Crystals that contain ruthenium and their densities of states near the Fermi level

We calculated densities of states near the Fermi level for 7 crystals that contain ruthenium with LDA, using PySCF, and put the results in the table below. The structures themselves were relaxed beforehand with PBEsol. The mean atomic mass follows directly from the chemical formula, so no calculation was needed for it.

```
crystal   structure  DOS within 0.2 eV of the Fermi level (states/eV per atom)  mean atomic mass (u)
RuB2           Pmmn                                                      0.217                  40.9
Ru2SiGe      Pmn2_1                                                      0.706                  75.7
AlRu      CsCl type                                                      0.778                  64.0
PtRu3    Cu3Au type                                                      0.981                 124.6
CuRu        WC type                                                      1.216                  82.3
GdRu3    Cu3Au type                                                      1.335                 115.1
SmRuSi       P4/nmm                                                      2.452                  93.2
```

There's a general trend here: the higher the mean atomic mass, the higher the density of states near the Fermi level, more or less. PtRu3 and SmRuSi don't follow the trend. The mean atomic mass of PtRu3 is 124.6 u, that of SmRuSi 93.2 u, yet PtRu3 has the lower density of states near the Fermi level: 0.981 states/eV per atom against 2.452 states/eV per atom. The highest density of states near the Fermi level in the table belongs to SmRuSi, at 2.452 states/eV per atom, and the lowest to RuB2, at 0.217 states/eV per atom.